### Table of calculated minimum optical phonon frequency and shear modulus: crystals of space group P2/m

The table lists the minimum optical phonon frequency and shear modulus of 11 crystals of space group P2/m, calculated with MACE-MPA-0+D3(BJ) in MACE 0.3.16.

| crystal | min. optical phonon at Γ (cm⁻¹) | shear modulus (GPa) |
|---|---|---|
| MnPbI2Cl2 | 47.46 | 10 |
| MgZnI4 | 43.43 | 11 |
| MgZnCl4 | 86.33 | 12 |
| MgZnBr4 | 65.39 | 13 |
| Sb4Te5Se | 51.26 | 18 |
| ZnCdH4O4 | 42.83 | 27 |
| MgZnH4O4 | 83.34 | 28 |
| PtSnS4 | 97.06 | 28 |
| GaInCu2O4 | 77.60 | 45 |
| HfGeSn2O8 | 92.78 | 97 |
| Y2ScInN4 | 111.86 | 120 |

Where the shear modulus is higher, the minimum optical phonon frequency is mostly higher too. Counter to this tendency, the minimum optical phonon frequency of ZnCdH4O4 (42.83 cm⁻¹) is lower than that of MgZnCl4 (86.33 cm⁻¹), even though the shear modulus of ZnCdH4O4 is higher (27 GPa vs 12 GPa).

Of all entries, Y2ScInN4 reaches the highest shear modulus (120 GPa), while MnPbI2Cl2 shows the lowest (10 GPa). Replacing one element by the next heavier one in its group gives no steady trend in the shear modulus: MgZnCl4 12 GPa, MgZnBr4 13 GPa, MgZnI4 11 GPa.